For this exercise we calculated the band gap, formation energy and mean nearest-neighbour distance of 9 crystals that contain selenium with vdW-DF3-opt1, using Quantum ESPRESSO 7.5, and collected the results in the table.

| crystal | structure | band gap (eV) | formation energy (eV/atom) | mean nearest-neighbour distance (Å) |
|---|---|---|---|---|
| Ga2TeSeS | Cc | 1.6 | -0.5401 | 2.3904 |
| HgSe | P3_221 | 0.6 | -0.1605 | 2.5507 |
| Al2GaAg3Se6 | C2 | 0.3 | -0.4925 | 2.4709 |
| ZrSeS | P2/m | 0.2 | -1.5498 | 2.6000 |
| Ga2GeSe | I-42d | 0.2 | -0.2900 | 2.4524 |
| HgSe | zinc blende | 0.0 | -0.1412 | 2.6722 |
| HgSe | wurtzite | 0.0 | -0.1343 | 2.6711 |
| GeSb2Se4 | I-4m2 | 0.0 | -0.1637 | 2.8062 |
| CdSn4Se5 | I4/m | 0.0 | -0.4875 | 2.8838 |

Crystals with a larger mean nearest-neighbour distance mostly have a smaller band gap, although this is a tendency rather than a strict rule. HgSe (P3_221) and Ga2GeSe go against this. The mean nearest-neighbour distance is larger for HgSe (P3_221) (2.5507 Å) than for Ga2GeSe (2.4524 Å), whereas the band gap of HgSe (P3_221), 0.6 eV, is larger than that of Ga2GeSe, 0.2 eV. No crystal in the table exceeds CdSn4Se5 in mean nearest-neighbour distance (2.8838 Å), and none falls below Ga2TeSeS (2.3904 Å).